For 6 crystals of space group P4/nmm that contain fluorine we have calculated the band gaps with PBEsol, using FLEUR, and the results are collected in the following table. All crystal structures were first relaxed with a different method, namely r2SCAN, and then used in these calculations. The mean atomic mass needs no calculation of this kind, since the formula determines it. As a rule, PBEsol gives band gaps smaller than those found in experiment.

| crystal | band gap (eV) | mean atomic mass (u) |
|---|---|---|
| BaCdSbF | 0.25 | 98 |
| BaCdAsF | 0.91 | 86 |
| BaCdPF | 1.06 | 75 |
| CaHgF4 | 1.99 | 53 |
| PbClF | 3.31 | 87 |
| YOF | 4.92 | 41 |

The mean atomic mass tends to run against the band gap. Crystals whose band gap is larger mostly show a lower mean atomic mass, though not in every case. The tendency does not hold for PbClF and BaCdPF. Here the crystal with the larger band gap, PbClF (3.31 eV against 1.06 eV), has the higher mean atomic mass: 87 u against 75 u. The largest band gap in the table belongs to YOF (4.92 eV), the smallest to BaCdSbF (0.25 eV). If we separate the 3 crystals that contain cadmium from the rest, the mean band gap is 0.74 eV in the first group and 3.41 eV in the second.